**Results for crystals of space group I422: lattice parameter c, density, Young's modulus and elastic constant C13**

This table summarises the lattice parameter c, density, Young's modulus and elastic constant C13 of 12 crystals of space group I422. Each value comes from a PET-OMAD-S calculation run in UPET.

| crystal | c (Å) | density (g/cm³) | Young's modulus (GPa) | C13 (GPa) |
|---|---|---|---|---|
| ZnAl4Cu | 4.894 | 4.306 | 94 | 65 |
| ZnAl4Pt | 5.028 | 6.430 | 87 | 82 |
| Al4CuIr | 5.035 | 6.708 | 47 | 86 |
| Hf4ZnSi | 5.114 | 12.055 | 151 | 86 |
| Na4MgCu | 5.301 | 1.803 | 17 | 10 |
| In4CuAg | 5.381 | 8.515 | 46 | 54 |
| Na4MgAg | 5.540 | 2.141 | 15 | 9 |
| HgRhPb4 | 5.627 | 12.773 | 43 | 52 |
| AuRhPb4 | 5.702 | 13.362 | 53 | 58 |
| Na4MgCd | 5.732 | 2.062 | 10 | 9 |
| PtRhPb4 | 5.772 | 13.923 | 68 | 63 |
| KNaAl2Te4 | 6.834 | 4.395 | 34 | 8 |

- There is a broad tendency for a higher Young's modulus to go with a higher elastic constant C13.
- Compare ZnAl4Cu with Al4CuIr: the former has the higher Young's modulus, at 94 GPa against 47 GPa, but its elastic constant C13 of 65 GPa is lower than the 86 GPa of Al4CuIr.
- Averaged over the 4 crystals that contain sodium, the elastic constant C13 is 9 GPa. The remaining crystals average 68 GPa.